We have now completed PBE calculations in GPAW 26.7.0 with local orbitals for 18 films with (110) faces, and the table below gives the resulting electron affinity, band gap and surface energy for each of them.

| crystal | crystal structure | film | electron affinity (eV) | band gap (eV) | surface energy (J/m²) |
|---|---|---|---|---|---|
| MgTe(110) | zinc blende | 6.9 Å | 3.4 | 2.313 | 0.380 |
| K2BrCl(110) | P4/mmm | 6.6 Å | 1.6 | 4.477 | 0.159 |
| InAs(110) | zinc blende | 13.1 Å | 4.2 | 0.556 | 0.487 |
| TiSnS4(110) | Imma | 10.2 Å | 5.4 | 0.812 | 0.276 |
| LiCuH2(110) | I-42d | 7.5 Å | 2.3 | 1.695 | 0.683 |
| AgIO4(110) | I-42m | 14.7 Å | 6.2 | 0.408 | 0.178 |
| CuInS2(110) | I-42d | 5.9 Å | 4.1 | 0.933 | 0.489 |
| Mg2Pb(110) | antifluorite | 4.9 Å | 3.4 | 0.227 | 0.472 |
| InCuSe2(110) | I-42d | 8.3 Å | 4.2 | 0.613 | 0.401 |
| In2Se3(110) | Imm2 | 11.6 Å | 4.5 | 1.264 | 0.331 |
| PbSe(110) | rock salt | 4.4 Å | 3.1 | 1.546 | 0.258 |
| GaSb(110) | zinc blende | 4.4 Å | 3.7 | 0.998 | 0.386 |
| GeSe2(110) | I-42d | 8.5 Å | 4.3 | 1.429 | 0.498 |
| GePb(110) | zinc blende | 4.5 Å | 3.9 | 0.381 | 0.436 |
| SiO2(110) | I-4 | 18.8 Å | 3.6 | 4.226 | 1.581 |
| MgSnPb4S6(110) | P2/m | 7.2 Å | 3.6 | 1.402 | 0.426 |
| LiI(110) | rock salt | 4.3 Å | 1.7 | 4.192 | 0.169 |
| Pb2ClOF(110) | Cmme | 5.3 Å | 2.3 | 3.010 | 0.435 |

There is a general tendency for the electron affinity to be smaller where the band gap is larger, even if not every crystal follows it. Against this trend, GeSe2(110) combines a larger band gap than Mg2Pb(110) (1.429 eV versus 0.227 eV) with an electron affinity that is larger (4.3 eV versus 3.4 eV).

The electron affinity ranges from 1.6 eV for K2BrCl(110) up to 6.2 eV for AgIO4(110). SiO2(110) and LiI(110) have almost the same band gap (4.226 eV and 4.192 eV), yet their electron affinity differs clearly, at 3.6 eV and 1.7 eV.